Elastic constant C12 and volume per atom of crystals that contain indium

For 12 crystals that contain indium, we worked out the elastic constant C12 and volume per atom. The method was LDA, and the program was SIESTA. The table shows the values. Unlike the other columns, the mean atomic mass is not calculated. It is taken from the formula.

```
crystal    structure  C12 (GPa)  volume per atom (Å³)  mean atomic mass (u)
InNi       CsCl type     140.90                  14.5                    87
AgInTe2        I-42d      47.32                  32.1                   119
InAgAu3         P3m1     134.37                  19.4                   163
In3AsN2        I-4m2      77.67                  18.9                    75
InBPN            R3m      72.24                  13.6                    43
In2S3           R-3m      46.14                  21.2                    65
ScIn3N4        Pm-3m     133.13                  12.0                    56
InAgSe2         R-3m      57.14                  21.4                    95
Li3In          Fm-3m      26.06                  16.8                    34
In2TeSe          R3m      22.42                  30.7                   109
In2O           Pn-3m      52.18                  21.0                    82
In4TeSe2S        R3m      23.29                  28.8                    97
```

The highest elastic constant C12 belongs to InNi, with 140.90 GPa. The lowest elastic constant C12 belongs to In2TeSe, with 22.42 GPa. Crystals with a larger volume per atom mostly have a lower elastic constant C12. This is a trend, not a strict rule.

InAgSe2 and Li3In go against this trend. The volume per atom of InAgSe2 is larger (21.4 Å³ against 16.8 Å³). But its elastic constant C12 is higher (57.14 GPa against 26.06 GPa). Of the crystals in the table, 3 contain tellurium. On average, their elastic constant C12 is 31.01 GPa. For the remaining ones it is 82.20 GPa.